Calculated minimum direct gap, electron affinity and ionisation energy (method LDA, code Quantum ESPRESSO 7.5) are tabulated for 12 films that contain fluorine. Geometries were taken from a prior relaxation with PBE.

| crystal | crystal structure | film | minimum direct gap (eV) | electron affinity (eV) | ionisation energy (eV) |
|---|---|---|---|---|---|
| MgF2(100) | – | 9 Å, F at the surface | 6.27 | 3.70 | 9.84 |
| BaSrF4(11-20) | R-3m | 8.6 Å | 5.59 | 1.24 | 6.83 |
| CaF2(010) | – | 8 Å, F at the surface | 5.48 | 2.84 | 8.32 |
| KF(001) | – | 14 Å, K at the surface | 5.30 | 1.07 | 6.37 |
| Rb2K3F5(001) | – | 14 Å, Rb at the surface | 5.05 | 0.87 | 5.81 |
| PbF2(111) | fluorite | 3.5 Å | 4.24 | 3.71 | 7.25 |
| Ca2HF3(010) | – | 8 Å, H at the surface | 3.39 | 2.69 | 5.55 |
| Cs2IF(11-20) | R-3m | 9.6 Å | 3.25 | 2.12 | 5.37 |
| Ca2ClF3(010) | – | 8 Å, Cl at the surface | 3.12 | 3.90 | 7.01 |
| Mg2ClF3(100) | – | 9 Å, Cl at the surface | 2.99 | 4.44 | 7.42 |
| K3Ag2F5(001) | – | 14 Å, Ag at the surface | 2.41 | 5.06 | 6.55 |
| Ca2BrF3(010) | – | 8 Å, Br at the surface | 2.09 | 4.08 | 6.15 |

Where the minimum direct gap is larger, the electron affinity is usually smaller. Compare MgF2(100) and Rb2K3F5(001): minimum direct gap 6.27 eV and 5.05 eV, electron affinity 3.70 eV and 0.87 eV. Despite the larger minimum direct gap, MgF2(100) has the larger electron affinity. MgF2(100) has the largest minimum direct gap in the table (6.27 eV), and Ca2BrF3(010) has the smallest minimum direct gap (2.09 eV).